The table lists the ionisation energy, minimum direct gap and electron affinity of 9 films with (010) faces that contain arsenic, calculated with r2SCAN in the unnamed code. Structural relaxation had been carried out separately, with PBE.

```
crystal            crystal structure    film  ionisation energy (eV)  minimum direct gap (eV)  electron affinity (eV)
K2NaAlAs2(010)                  Ibam   7.6 Å                     2.0                     1.31                    0.97
AlGaIn3As3N2(010)                 Cm   3.9 Å                     5.7                     2.32                    3.57
GaIn2Sb2As(010)                   Cm   9.0 Å                     4.9                     1.09                    3.85
Al2Ga3SbAs4(010)                Imm2   8.3 Å                     5.1                     1.25                    3.97
CuAsS(010)                      Pnma   5.7 Å                     5.1                     1.11                    3.98
In5As2P3(010)                     Cm   8.6 Å                     5.3                     1.34                    4.00
GaIn5As6(010)                     Cm  19.5 Å                     5.0                     0.56                    4.49
Al2AsP(010)                       Cm   9.9 Å                     5.8                     1.45                    4.56
Ga2InAs3(010)                   Imm2   6.2 Å                     5.2                     1.21                    4.79
```

In the table, the highest ionisation energy belongs to Al2AsP(010) (5.8 eV) and the lowest ionisation energy to K2NaAlAs2(010) (2.0 eV). As a tendency, crystals whose minimum direct gap is larger also have a higher ionisation energy. An exception is K2NaAlAs2(010): its minimum direct gap is larger than that of CuAsS(010) (1.31 eV against 1.11 eV), yet its ionisation energy is lower (2.0 eV against 5.1 eV).